**Minimum direct gaps of crystals that contain thallium**

The table below lists the minimum direct gaps of 10 crystals that contain thallium, calculated with HSE06 in VASP 6.6.1. Each crystal structure had first been relaxed with r2SCAN, and these calculations build on that. The mean atomic mass needs no calculation, since the formula alone fixes it.

```
crystal	structure	mean atomic mass (u)	minimum direct gap (eV)
Tl2SnF6	Fm-3m	71.27	5.650
TiTl2F6	P-3m1	63.40	5.045
TlF	rock salt	111.69	2.985
LaTlSe2	R-3m	125.31	2.748
ScTlS2	P6_3/mmc	78.36	2.707
TlS	I4/mcm	118.22	1.603
InTlS2	I4/mcm	95.83	1.510
TlAgSe	Pnma	130.41	1.247
InTlTe2	I4/mcm	143.60	1.212
TlAgS	Pnma	114.77	1.092
```

Tl2SnF6 has the largest minimum direct gap in the table, at 5.650 eV, and TlAgS the smallest, at 1.092 eV. In general, where the mean atomic mass is higher, the minimum direct gap is smaller, with some exceptions. LaTlSe2 and InTlS2 go against this: LaTlSe2 has a mean atomic mass of 125.31 u and InTlS2 one of 95.83 u, but the minimum direct gap is 2.748 eV for LaTlSe2 and 1.510 eV for InTlS2, so that of LaTlSe2 is larger. On average, the minimum direct gap comes to 4.560 eV for the 3 crystals that contain fluorine and to 1.731 eV for the remaining ones.